# Calculated lattice parameter a and lattice parameter b for crystals of space group Pca2_1 that contain nitrogen

For 7 crystals of space group Pca2_1 that contain nitrogen, the lattice parameter a and lattice parameter b given below were calculated with PET-MAD-S 1.6 using UPET.

| crystal | a (Å) | b (Å) |
|---|---|---|
| BeSiN2 | 4.98 | 5.86 |
| AlBN2 | 4.79 | 5.93 |
| GaAlN2 | 5.44 | 6.29 |
| InAlN2 | 5.69 | 6.75 |
| ZnSnN2 | 5.85 | 6.79 |
| ScAlN2 | 5.73 | 6.98 |
| NaGeNO | 5.55 | 7.39 |

A larger lattice parameter b tends to go with a larger lattice parameter a in this table. For NaGeNO and ZnSnN2, the lattice parameter b is 7.39 Å and 6.79 Å, and the lattice parameter a is 5.55 Å and 5.85 Å. Here the crystal with the larger lattice parameter b has the smaller lattice parameter a, against the tendency. The lattice parameter b ranges from 5.86 Å for BeSiN2 to 7.39 Å for NaGeNO.